Comparing distance to the site's neighbours and change in volume per atom across point defects in crystals that contain tellurium

The following table covers 11 point defects in crystals that contain tellurium. It shows their calculated distance to the site's neighbours and change in volume per atom, obtained with PBEsol in VASP.

```
crystal     crystal structure                                                               defect  mean distance to neighbours (Å)  change in volume (%)
SnPbTeSe                  R3m                                                             14.3% Cl                             3.16                 1.549
PtTe                     R-3m                                           In-doped, cell of 28 atoms                             2.83                 1.352
Mg3Ag2Te4               P-43m                                           Se-doped, cell of 36 atoms                             2.65                -1.359
KLiTe                  P4/nmm  Ni-doped, +1.5% biaxial strain in the (001) plane, cell of 24 atoms                             2.70                -1.311
Zn2BeHgTe4               Pmm2                                           Br-doped, cell of 32 atoms                             2.74                 0.648
Zn3HgTe2S2               P3m1                                                             12.5% Cl                             2.81                 3.030
HgTe              zinc blende                                                               25% Sb                             2.99                 8.160
CdTe              zinc blende                                                               25% Nb                             2.72                -0.545
ZnTe                 wurtzite                                           Mn-doped, cell of 36 atoms                             2.66                 0.408
Cd2TeSe                Pmn2_1                                                             12.5% Bi                             2.83                 0.183
Sn4TeS7                   R3m                                           Bi-doped, cell of 24 atoms                             2.78                 1.385
```

SnPbTeSe with 14.3% Cl has the largest distance to the site's neighbours in the table, 3.16 Å. At the other end, Se-doped Mg3Ag2Te4 has the smallest distance to the site's neighbours, 2.65 Å. Compare the columns for distance to the site's neighbours and change in volume per atom. Where the distance to the site's neighbours is larger, the change in volume per atom is mostly larger too. Not every pair fits. Compare Cd2TeSe with 12.5% Bi (distance to the site's neighbours 2.83 Å, change in volume per atom 0.183 %) with Bi-doped Sn4TeS7 (distance to the site's neighbours 2.78 Å, change in volume per atom 1.385 %). The distance to the site's neighbours is larger for Cd2TeSe with 12.5% Bi, and yet the change in volume per atom is smaller. Likewise, compare CdTe with 25% Nb with Mn-doped ZnTe. The distance to the site's neighbours is larger for CdTe with 25% Nb, at 2.72 Å rather than 2.66 Å. The change in volume per atom does not follow this order. It is smaller for CdTe with 25% Nb, -0.545 % against 0.408 %.